The table below lists the calculated density and mean nearest-neighbour distance of 9 crystals of space group P4_2/mnm, obtained with SevenNet-l3i5 in SevenNet. The mean atomic mass is not a calculated result: it follows directly from the formula.

```json
[
  {"crystal": "In3Ru", "density (g/cm³)": 8.0, "mean atomic mass (u)": 111.4, "mean nearest-neighbour distance (Å)": 2.696},
  {"crystal": "HfO2", "density (g/cm³)": 9.2, "mean atomic mass (u)": 70.2, "mean nearest-neighbour distance (Å)": 2.098},
  {"crystal": "CoGe3", "density (g/cm³)": 6.7, "mean atomic mass (u)": 69.2, "mean nearest-neighbour distance (Å)": 2.362},
  {"crystal": "CdO", "density (g/cm³)": 6.0, "mean atomic mass (u)": 64.2, "mean nearest-neighbour distance (Å)": 2.201},
  {"crystal": "Y3Al2", "density (g/cm³)": 4.1, "mean atomic mass (u)": 64.1, "mean nearest-neighbour distance (Å)": 3.011},
  {"crystal": "MgNb2O6", "density (g/cm³)": 4.7, "mean atomic mass (u)": 34.0, "mean nearest-neighbour distance (Å)": 2.018},
  {"crystal": "TiO2", "density (g/cm³)": 4.1, "mean atomic mass (u)": 26.6, "mean nearest-neighbour distance (Å)": 1.962},
  {"crystal": "SiO2", "density (g/cm³)": 4.1, "mean atomic mass (u)": 20.0, "mean nearest-neighbour distance (Å)": 1.775},
  {"crystal": "Li2TiF6", "density (g/cm³)": 2.9, "mean atomic mass (u)": 19.5, "mean nearest-neighbour distance (Å)": 1.929}
]
```

As a rule, though not without exceptions, a higher mean atomic mass goes together with a larger mean nearest-neighbour distance in this table. Against the tendency, HfO2 combines a higher mean atomic mass than Y3Al2 (70.2 u against 64.1 u) with a mean nearest-neighbour distance that is smaller (2.098 Å against 3.011 Å). Similar mean atomic mass does not guarantee similar mean nearest-neighbour distance, as CdO (64.2 u, 2.201 Å) and Y3Al2 (64.1 u, 3.011 Å) show. The mean nearest-neighbour distance ranges from 1.775 Å for SiO2 up to 3.011 Å for Y3Al2.